**A survey of change in volume per atom and distance to the site's neighbours in point defects in crystals that contain indium**

What follows is a table of 18 point defects in crystals that contain indium, each given with its change in volume per atom and distance to the site's neighbours. None of these figures was measured: they come from calculations with PET-OMat-S, carried out in UPET 0.3.1.

```
crystal    crystal structure                                         defect  change in volume (%)  mean distance to neighbours (Å)
Ga3InSb4                  Cm                     Mg-doped, cell of 32 atoms                -0.573                            2.766
GaIn4As5                Imm2                                         10% Sn                 2.237                            2.805
Ga5In3N8                P3m1                                       16.7% Zn                -1.757                            2.045
InN                 wurtzite                                       12.5% Pb                 3.120                            2.292
GaInN2                    Cm                                       16.7% Cd                 3.144                            2.236
Ba2In2O5                Ima2                     Zn-doped, cell of 36 atoms                -0.874                            2.263
ZnIn2Se4                 I-4  10% Hf, −1% biaxial strain in the (001) plane                 0.215                            2.545
Li2InFeO4              I-4m2                     Ti-doped, cell of 32 atoms                 0.766                            2.020
InCuO2              P6_3/mmc                     Mg-doped, cell of 32 atoms                 0.841                            1.886
GaIn2P3                 P3m1                     Cd-doped, cell of 36 atoms                 1.043                            2.608
RbIn6Ag4               P-6m2                                         25% Hg                 3.379                            3.071
CaIn2               P6_3/mmc                                       4.17% Ag                -0.848                            3.212
Ga2InAs3                P3m1                     Si-doped, cell of 24 atoms                -0.054                            2.458
AlGaIn2N4                 Cm                                         25% Si                -1.436                            1.803
InAgSe2                I-42d                                       12.5% Zn                -0.577                            2.546
InCuSe2                I-42d                     Ti-doped, cell of 32 atoms                -1.115                            2.479
InTl                    R-3m                     Ag-doped, cell of 32 atoms                -1.212                            3.333
GaIn3N4                P-43m                                        6.25% C                 0.543                            2.126
```

The change in volume per atom ranges from -1.757 % for Ga5In3N8 with 16.7% Zn to 3.379 % for RbIn6Ag4 with 25% Hg. In this table, the distance to the site's neighbours and the change in volume per atom show no clear relation to each other. InN with 12.5% Pb and Zn-doped Ba2In2O5 have nearly the same distance to the site's neighbours, 2.292 Å and 2.263 Å, but clearly different changes in volume per atom: 3.120 % and -0.874 %.